Calculated with r2SCAN in the unnamed code, the band gap and maximum atomic spin moment of 10 crystals of space group Amm2 that contain oxygen are summarized in the following table. All calculations were performed on structures relaxed beforehand with PBEsol.

```
crystal	band gap (eV)	max. spin moment of an atom (μB)
Sr2VSbO6	0.000	0.5
Ti5VO10	0.000	1.7
VWO5	0.000	0.7
Li12Mn4SO11	0.322	3.1
TiFeCoO5	0.314	3.7
TiVFeO5	0.523	3.5
TiMnFeO5	0.394	3.7
TiFeNiO5	0.000	3.4
RbZr2FeO6	1.409	3.7
KZr2FeO6	1.368	3.7
```

For the 6 entries that contain iron, the mean maximum atomic spin moment is 3.6 μB, against 1.5 μB for the others. There is a clear tendency for the band gap to be larger in crystals whose maximum atomic spin moment is larger. For TiFeCoO5 and TiVFeO5, the trend does not hold: the maximum atomic spin moment is 3.7 μB for TiFeCoO5 and 3.5 μB for TiVFeO5, whereas the band gap is 0.314 eV and 0.523 eV, respectively, so the band gap of TiFeCoO5 is smaller.